**Crystals that contain silver: degree of spin polarisation near the Fermi level, net spin moment per atom and density of states near the Fermi level**

Calculations with r2SCAN in GPAW gave the degree of spin polarisation near the Fermi level, net spin moment per atom and density of states near the Fermi level shown here. The table contains 8 crystals that contain silver. Atomic positions and cells were relaxed beforehand with PBEsol. The column with the mean atomic mass comes from the formula alone.

```
crystal,degree of spin polarisation (%),net moment per atom (μB),DOS within 0.2 eV of the Fermi level (states/eV per atom),mean atomic mass (u)
KVAg2F6 (Fm-3m),92.5,0.2,0.808,41.98
Co2Cu3Ag (Pm),49.2,0.6,0.553,69.40
Co3Ag (P-6m2),67.8,1.3,0.792,71.17
Ni3AgC (Pm-3m),30.3,0.2,0.586,59.19
CrFeCoAg (F-43m),31.5,2.1,0.814,68.66
Mn3Cu5Ag2 (P4/mmm),25.2,1.2,0.402,69.83
AgPd2Ru (Heusler),63.5,0.8,0.730,105.44
Mn2GaAgTe4 (I-42m),18.6,1.2,0.028,99.73
```

The degree of spin polarisation near the Fermi level ranges from 18.6 % for Mn2GaAgTe4 to 92.5 % for KVAg2F6. A higher density of states near the Fermi level tends to go with a higher degree of spin polarisation near the Fermi level. The rule does not hold for every pair. CrFeCoAg and Co3Ag form an exception. The density of states near the Fermi level of CrFeCoAg is 0.814 states/eV per atom, against 0.792 states/eV per atom for Co3Ag. The degree of spin polarisation near the Fermi level of CrFeCoAg is 31.5 %, which is lower than the 67.8 % of Co3Ag. KVAg2F6 and CrFeCoAg have nearly the same density of states near the Fermi level, at 0.808 states/eV per atom and 0.814 states/eV per atom. Their values of the degree of spin polarisation near the Fermi level differ clearly, at 92.5 % and 31.5 %.